Point defects in crystals that contain hafnium, computed substitution energy and maximum atomic spin moment

For 6 point defects in crystals that contain hafnium, the substitution energy and maximum atomic spin moment were calculated in GPAW 26.7.0 with r2SCAN. The results are tabulated here.

```
crystal   crystal structure                      defect  substitution energy (eV)  max. spin moment of an atom (μB)
HfTiS4                   Pc  Cl-doped, cell of 24 atoms                     -0.57                               0.7
Hf3Si3N8                 C2  In-doped, cell of 28 atoms                      1.93                               0.1
Zr3HfO8                Pmm2   Y-doped, cell of 24 atoms                      2.53                               0.1
HfSiC2                  R3m   B-doped, cell of 28 atoms                      3.67                               0.1
Hf3SnO8                Immm  Al-doped, cell of 24 atoms                      5.11                               0.1
HfO2                 Pca2_1   H-doped, cell of 24 atoms                      6.36                               0.2
```

For H-doped HfO2 the substitution energy is 6.36 eV, the highest substitution energy listed. For Cl-doped HfTiS4 it is -0.57 eV, the lowest substitution energy listed. No trend links the maximum atomic spin moment to the substitution energy among the listed crystals. Of the listed crystals, 3 contain oxygen. Their mean substitution energy is 4.67 eV, against 1.68 eV for the remainder. Defect energies are for neutral defects and for atoms exchanged with the pure elements.